**Tabulated ionisation energy and minimum direct gap for films with (110) faces**

The ionisation energy and minimum direct gap of 17 films with (110) faces were calculated with PBEsol by means of VASP 6.6.1. The values are reported in the table below.

```
crystal          crystal structure                     film  ionisation energy (eV)  minimum direct gap (eV)
ZrTiO4(110)                 Pmc2_1                    7.1 Å                   7.522                     3.49
Sc2Si2O7(110)                 C2/m                   10.2 Å                   7.237                     4.29
Mg2BeSi3N6(110)                  –  10 Å, Be at the surface                   6.319                     2.81
NaBr(110)                rock salt                    4.2 Å                   6.198                     3.93
BaZnF4(110)                 Cmc2_1                   12.1 Å                   6.086                     4.50
RbKIBr(110)                 P4/mmm                    3.5 Å                   5.661                     4.08
AlCuSe2(110)                 I-42d                    5.9 Å                   5.503                     0.84
Mg2Cd3O5(110)                    –   9 Å, Mg at the surface                   5.384                     0.94
HfO2(110)                 I4_1/amd                    4.2 Å                   5.341                     2.89
In2PN(110)                  Pmc2_1                    6.6 Å                   5.317                     1.03
KInS2(110)                   I-42d                   10.1 Å                   5.309                     2.18
Si3GeC2(110)                C222_1                   13.6 Å                   4.772                     0.65
VGaS4(110)                    Cmcm                    5.6 Å                   4.685                     0.89
Sn(110)                       Ia-3          8.4 Å, H-capped                   4.465                     0.15
Pb2SeS(110)                   P4mm                    9.2 Å                   4.463                     0.72
TiPdSi(110)           half-Heusler                   10.3 Å                   4.211                     0.19
SrS(110)                 rock salt                    8.5 Å                   4.206                     2.30
```

The minimum direct gap tends to be larger where the ionisation energy is higher. Comparison of AlCuSe2(110) with SrS(110) shows a departure from this pattern. The ionisation energy of AlCuSe2(110) is higher (5.503 eV compared with 4.206 eV), whereas its minimum direct gap is smaller (0.84 eV compared with 2.30 eV). A mean ionisation energy of 6.371 eV is obtained for the 4 crystals that contain oxygen, as compared with 5.169 eV for the others.